## Density, lattice parameter b and lattice parameter a of crystals of space group P1 that contain carbon

Given below: density, lattice parameter b and lattice parameter a of 6 crystals of space group P1 that contain carbon. All values were calculated with SevenNet-l3i5, using SevenNet.

```
crystal     density (g/cm³)  b (Å)  a (Å)
SiGe2CN4O2            3.961  5.180   4.77
Si4GeC3               3.322  6.459   5.14
Si16GeC3              2.704  7.133   6.38
Si8GeC                2.775  7.514   6.53
Si6Ge5C               3.578  7.552   5.72
Si16Ge3C              2.847  7.668   6.62
```

Of all entries, Si16Ge3C has the largest lattice parameter a and SiGe2CN4O2 the smallest: 6.62 Å and 4.77 Å. Lattice parameter b and lattice parameter a mostly rise together: a larger lattice parameter b usually means a larger lattice parameter a. Counterexample: Si6Ge5C and Si16GeC3. Lattice parameter b: 7.552 Å and 7.133 Å. Lattice parameter a: 5.72 Å and 6.38 Å. So Si6Ge5C has the larger lattice parameter b and yet the smaller lattice parameter a.